For this sheet I ran PBEsol calculations in Quantum ESPRESSO on 8 crystals of space group Cmmm that contain oxygen. The table gives the resulting density and volume per atom. I obtained the mean atomic mass from the formula of each crystal, not from the calculations.

```
crystal     density (g/cm³)  volume per atom (Å³)  mean atomic mass (u)
Ti3SiO8               4.275                   9.7                  25.0
Ti3GeO8               4.702                  10.1                  28.7
Ti3SnO8               4.998                  10.8                  32.5
Ti2SnPb3O9            8.638                  12.6                  65.3
Sn3PbO8               7.570                  12.6                  57.6
W2MoO9                5.641                  14.9                  50.6
BaSrO4                5.297                  15.1                  48.2
NbGaSe2O2             6.010                  16.2                  58.8
```

The density ranges from 4.275 g/cm³ for Ti3SiO8 up to 8.638 g/cm³ for Ti2SnPb3O9. In most cases, the crystal with the higher mean atomic mass also has the higher density. One counterexample is NbGaSe2O2 compared with Sn3PbO8. Its mean atomic mass is higher (58.8 u versus 57.6 u), while its density is lower (6.010 g/cm³ versus 7.570 g/cm³). More room per atom makes NbGaSe2O2 the less dense crystal, even with its heavier atoms: the volume per atom is 16.2 Å³ for NbGaSe2O2 and 12.6 Å³ for Sn3PbO8.